## Calculated maximum atomic spin moments for crystals that contain vanadium

Below are maximum atomic spin moments for 13 crystals that contain vanadium. The values come from PBEsol calculations run in VASP 6.6.1. Mean atomic masses come from the formulas, not from the calculations.

| crystal | structure | max. spin moment of an atom (μB) | mean atomic mass (u) |
|---|---|---|---|
| VMnCuF6 | P4_2nm | 4.5 | 31.49 |
| LiNbVO4 | P4_322 | 2.2 | 30.68 |
| V6O7F5 | C2 | 2.0 | 28.48 |
| TaVO4 | Cmc2_1 | 1.9 | 49.31 |
| VAl3O6 | R-3 | 1.8 | 22.79 |
| VFeCo2N | Pmmm | 1.7 | 47.73 |
| Nb3VO8 | Pmmm | 1.6 | 38.14 |
| Nb4VS8 | P6_3/mmc | 1.6 | 52.23 |
| TiVBe4 | F-43m | 1.4 | 22.48 |
| HfVS4 | Pc | 1.1 | 59.61 |
| TaVS4 | Cmmm | 0.5 | 60.02 |
| Ba3VRhO7 | I4mm | 0.2 | 56.49 |
| Cs4VGaAs4 | I222 | 0.1 | 95.20 |

The maximum atomic spin moment ranges from 0.1 μB for Cs4VGaAs4 to 4.5 μB for VMnCuF6. Sorting by maximum atomic spin moment brings out an inverse trend. A larger maximum atomic spin moment generally means a lower mean atomic mass. Against the trend, TaVO4 has a larger maximum atomic spin moment than TiVBe4, 1.9 μB against 1.4 μB, and a mean atomic mass that is higher, 49.31 u against 22.48 u. Likewise, VMnCuF6 does not follow the rule when set against VAl3O6. Its maximum atomic spin moment is larger (4.5 μB against 1.8 μB), but its mean atomic mass is higher (31.49 u against 22.79 u).